**Crystals that contain aluminium, calculated band gaps**

Calculations with HSE06@PBE in GPAW gave the band gaps of 19 crystals that contain aluminium, which are listed here. The crystal structures had been relaxed beforehand with PBEsol. Unlike the other columns, the mean atomic mass follows directly from the formula.

| crystal | structure | mean atomic mass (u) | band gap (eV) |
|---|---|---|---|
| AlB3N4 | P3m1 | 14.4 | 5.0 |
| AlBN2 | Pmc2_1 | 16.5 | 5.5 |
| Al7BN8 | P3m1 | 19.5 | 5.4 |
| MgAlPO5 | P2_1/c | 20.3 | 7.0 |
| AlGaB2N4 | P3m1 | 21.8 | 4.2 |
| KNa2AlF6 | Fm-3m | 22.6 | 7.5 |
| YAl3N4 | Pm | 28.2 | 3.5 |
| YAlN2 | P-4m2 | 36.0 | 2.0 |
| Y2Al4GaInN8 | C2/m | 36.4 | 1.9 |
| AlInO3 | R3c | 38.0 | 4.1 |
| AlGa3S6 | R3 | 42.9 | 2.1 |
| LaLuAl2O6 | I-42m | 46.4 | 5.6 |
| AlHSe2 | Pnma | 46.5 | 3.0 |
| HfAl2PbO6 | P4/mmm | 53.6 | 3.5 |
| Al4SbAs3 | I-42m | 56.8 | 1.7 |
| Al2Se3 | P6_1 | 58.2 | 3.1 |
| Al3Sb2As | P3m1 | 66.6 | 1.1 |
| TaNbAl2Pb4O12 | I4/mmm | 67.4 | 2.6 |
| Al5Sb4As | I-4 | 69.7 | 1.8 |

KNa2AlF6 shows the largest band gap, 7.5 eV, while Al3Sb2As shows the smallest band gap, 1.1 eV. In most cases, a larger band gap goes with a lower mean atomic mass. The tendency does not hold for HfAl2PbO6 and YAlN2. Although HfAl2PbO6 has the larger band gap, 3.5 eV compared with 2.0 eV, its mean atomic mass of 53.6 u is higher than the 36.0 u of YAlN2. The tendency also fails for KNa2AlF6 relative to AlB3N4. With a larger band gap of 7.5 eV compared with 5.0 eV, KNa2AlF6 nevertheless shows a higher mean atomic mass, 22.6 u against 14.4 u. Crystals that contain arsenic, 3 in number, average a band gap of 1.5 eV. The rest average 4.1 eV.